Here are 19 crystals that contain copper with their volume per atom and Young's modulus, all calculated with SevenNet-0 in SevenNet.

| crystal | structure | volume per atom (Å³) | Young's modulus (GPa) |
|---|---|---|---|
| CdCu2SiO4 | Pmn2_1 | 12.4 | 65.98 |
| Al2CuPt | P3m1 | 15.1 | 60.90 |
| Rb3K3Cu2O2 | P-4m2 | 33.4 | 26.23 |
| Fe2NiCu | R-3m | 11.2 | 166.19 |
| AlCu2Ru | F-43m | 12.8 | 92.33 |
| AlCoCu | P3m1 | 12.3 | 144.17 |
| GdCu | CsCl type | 21.6 | 57.24 |
| Cu4SiGeTe6 | Cm | 27.1 | 24.08 |
| FeCu2Sn | Amm2 | 14.2 | 93.34 |
| Al5Ni3CuRh | P4mm | 12.6 | 88.67 |
| ZnCuO2 | P4/mmm | 9.8 | 61.88 |
| CuAgHgSnSe4 | Ama2 | 27.3 | 17.85 |
| In4Ni3Cu2Ag2Pd5 | Cm | 15.7 | 69.58 |
| NaCuHg | P-6m2 | 21.4 | 26.55 |
| Mn3Al6NiCu2 | P2/m | 12.9 | 111.40 |
| AlGaCu2O4 | P-3m1 | 10.8 | 152.77 |
| In2CuAg4Au | Pmm2 | 18.2 | 34.05 |
| Ce2Ni5Cu5 | Amm2 | 14.3 | 106.45 |
| Al2Cu | antifluorite | 16.0 | 84.99 |

The Young's modulus ranges from 17.85 GPa for CuAgHgSnSe4 up to 166.19 GPa for Fe2NiCu. As a rule, though not a strict one, a crystal with a larger volume per atom has a lower Young's modulus. Against this tendency, Mn3Al6NiCu2 has a larger volume per atom than ZnCuO2 (12.9 Å³ against 9.8 Å³) and yet a higher Young's modulus (111.40 GPa against 61.88 GPa). Compare CdCu2SiO4 and AlCoCu. Their volume per atom is nearly equal, 12.4 Å³ against 12.3 Å³, yet the Young's modulus is 65.98 GPa for the one and 144.17 GPa for the other.

The calculations do not tell us whether every one of these crystals can be made, and some are known only on paper.